## Volume per atom and elastic constant C12 of crystals of space group P3m1 from calculation

Using SevenNet 0.13.0 with SevenNet-l3i5, the volume per atom and elastic constant C12 were calculated for 11 crystals of space group P3m1, and the table below presents them side by side.

```
crystal       volume per atom (Å³)  C12 (GPa)
HfTiVN3                        9.9      209.6
Ti2TaMoCN3                    10.5      182.9
Hf3CrMo2N6                    10.8      146.5
ZrHfVN3                       10.9      177.8
Si4SnC5                       11.6      149.8
ZnHgO2                        15.2       73.8
TiSi2GeSn2C2                  19.1       60.4
MnZnTeO                       21.1       43.3
CuAgSn3                       23.4       55.2
AlGa3In2Sb6                   32.2       22.6
ZnSnTeSe                      32.2       22.0
```

The table suggests that the elastic constant C12 runs against the volume per atom, so that a larger volume per atom generally goes along with a lower elastic constant C12. A counterexample is provided by ZrHfVN3, whose volume per atom of 10.9 Å³ is larger than the 10.8 Å³ of Hf3CrMo2N6, while its elastic constant C12 (177.8 GPa) is nevertheless higher than the 146.5 GPa of Hf3CrMo2N6. The two ends of the table in elastic constant C12 are HfTiVN3, with 209.6 GPa, and ZnSnTeSe, with 22.0 GPa, the former having the highest elastic constant C12 and the latter the lowest elastic constant C12.